## Shear modulus and elastic constant C12 across crystals that contain tin

This entry collects shear modulus and elastic constant C12 of 11 crystals that contain tin. We calculated everything with PBEsol, using VASP.

| crystal | shear modulus (GPa) | C12 (GPa) |
|---|---|---|
| Si5SnN8 (F-43m) | 185.34 | 199.16 |
| MgCdGeSnO6 (R3) | 87.11 | 135.58 |
| MgSnO3 (R-3) | 78.07 | 124.27 |
| ZrTiPd2Sn2 (P-4m2) | 57.00 | 81.76 |
| Be2SiSnAs4 (I-4) | 48.64 | 51.29 |
| PtSn (NiAs type) | 47.68 | 136.26 |
| Si7Sn (P3m1) | 45.86 | 63.06 |
| AgPd2Sn (P4/mmm) | 40.21 | 107.66 |
| Ag3Sn (Cu3Au type) | 26.54 | 88.55 |
| CdSnSb2 (I-42d) | 18.23 | 35.08 |
| CdAuSn2 (P-3m1) | 17.67 | 58.29 |

Of all crystals in the table, Si5SnN8 has the highest shear modulus (185.34 GPa) and CdAuSn2 the lowest shear modulus (17.67 GPa). On the whole, crystals with a higher elastic constant C12 also have a higher shear modulus, though not every pair follows this. Ag3Sn and Be2SiSnAs4 don't fit this. The elastic constant C12 of Ag3Sn is higher (88.55 GPa vs. 51.29 GPa), but its shear modulus of 26.54 GPa is lower than the 48.64 GPa of Be2SiSnAs4. If we group the 3 crystals that contain silicon on their own, their shear modulus averages 93.28 GPa. The others average 46.56 GPa.

Whether all of these crystals can be made is not something these calculations tell us, and some of them exist only on paper.